For 19 films that contain molybdenum, surface energy and mean nearest-neighbour distance were calculated with SevenNet at the SevenNet-l3i5 level, and the results are collected below.

```
crystal          crystal structure    film  surface energy (J/m²)  mean nearest-neighbour distance (Å)
TiMo(100)                     Cmmm   4.8 Å                  2.258                                2.649
NbMoN2(11-20)                P-6m2   5.9 Å                  1.506                                2.065
Ta2MoCN2(010)                 Amm2  18.2 Å                  2.585                                2.047
MoSi2(001)                  I4/mmm  15.6 Å                  1.660                                2.624
W4Mo(010)                     Fmmm   4.5 Å                  3.182                                2.678
MoN(11-20)                 WC type   8.6 Å                  1.632                                2.120
MoSi2C3(010)                  Imm2   9.6 Å                  1.742                                1.871
Ni4Mo(100)                    I4/m   5.7 Å                  2.620                                2.427
Ta3Mo3N4(110)                 P4mm   6.4 Å                  1.878                                2.075
NbWMo(11-20)                  P3m1   6.7 Å                  2.534                                2.709
WMo2Si2Ge4(001)               C2/m  18.7 Å                  1.234                                2.627
WMo2(010)                     Fmmm  11.1 Å                  2.805                                2.683
MoGe2(001)                    Pnma  12.8 Å                  1.842                                2.582
Ni2Mo(001)                    Immm   3.8 Å                  2.638                                2.468
VWMoSi6(100)                  Fmm2   9.1 Å                  1.584                                2.535
ZrTaMo(010)                   Cmmm  20.8 Å                  1.332                                2.715
TiMoN2(11-20)                P-6m2   7.1 Å                  2.010                                2.068
NiMo(110)                   P4/mmm   5.5 Å                  2.232                                2.567
SrMoO4(001)                 I4_1/a   9.1 Å                  0.386                                1.930
```

At 3.182 J/m², the surface energy of W4Mo(010) is the highest in the set, while SrMoO4(001) comes lowest with 0.386 J/m². As far as this table goes, knowing the surface energy says little about the mean nearest-neighbour distance. The 3 crystals that contain nickel have a mean surface energy of 2.497 J/m², and the others one of 1.886 J/m². With almost equal surface energies, 1.878 J/m² for Ta3Mo3N4(110) and 1.842 J/m² for MoGe2(001), the two still differ in mean nearest-neighbour distance: 2.075 Å against 2.582 Å.